**Computed electron affinity and ionisation energy for films that contain lithium**

The table below lists the electron affinity and ionisation energy of 8 films that contain lithium, calculated with HSE06@PBE in GPAW. Before these calculations, all structures were relaxed with PBEsol.

| crystal | crystal structure | film | electron affinity (eV) | ionisation energy (eV) |
|---|---|---|---|---|
| LiAsSe2(110) | C2/m | 5.4 Å | 4.69 | 5.3 |
| Li3AlGa2O6(010) | C2/m | 4.3 Å | 2.95 | 6.7 |
| LiInS2(11-20) | R3m | 7.5 Å | 3.58 | 7.1 |
| LiBr(001) | – | 14 Å, Li at the surface | 1.30 | 7.4 |
| LiGaO2(001) | P4_12_12 | 6.4 Å | 3.35 | 7.7 |
| Li2NbBiO6(11-20) | R-3 | 7.8 Å | 5.80 | 8.3 |
| LiAuF6(10-10) | R-3 | 4.3 Å | 6.95 | 9.4 |
| LiAlF4(110) | – | 9 Å, F at the surface | 2.57 | 11.5 |

The largest electron affinity in the table belongs to LiAuF6(10-10) (6.95 eV), the smallest to LiBr(001) (1.30 eV). Here the electron affinity varies without clear regard to the ionisation energy.